Below are 9 crystals that contain silver. Their formation energy, density of states near the Fermi level, mean nearest-neighbour distance and minimum optical phonon frequency come from calculations with LDA in VASP 6.6.1.

```
crystal            formation energy (eV/atom)  DOS within 0.2 eV of the Fermi level (states/eV per atom)  mean nearest-neighbour distance (Å)  min. optical phonon at Γ (cm⁻¹)
NiAgIr2 (P4/mmm)                        0.405                                                      1.380                                 2.64                           115.73
Ag2H (CdI2 type)                        0.099                                                      0.137                                 2.10                            71.79
InCdAg (Fmmm)                          -0.026                                                      0.310                                 2.81                            49.24
ZnAg (P4/mmm)                          -0.064                                                      0.236                                 2.67                           164.40
LiAg7 (Fm-3m)                          -0.075                                                      0.276                                 2.81                            68.12
Al5AgWMo (P4/mmm)                      -0.099                                                      0.182                                 2.70                            43.01
LiAg2 (P2/m)                           -0.158                                                      0.250                                 2.67                            54.25
SrZn2Ag2 (I4/mmm)                      -0.205                                                      0.452                                 2.69                            68.46
Li2AgPd (Heusler)                      -0.330                                                      0.241                                 2.56                           128.61
```

In most cases, a higher minimum optical phonon frequency goes with a smaller mean nearest-neighbour distance. There may be exceptions. ZnAg does not fit the trend when compared with Ag2H. It has the higher minimum optical phonon frequency of the two (164.40 cm⁻¹ and 71.79 cm⁻¹). However, its mean nearest-neighbour distance is larger (2.67 Å and 2.10 Å). ZnAg has the highest minimum optical phonon frequency in the table, at 164.40 cm⁻¹. Al5AgWMo has the lowest minimum optical phonon frequency, at 43.01 cm⁻¹.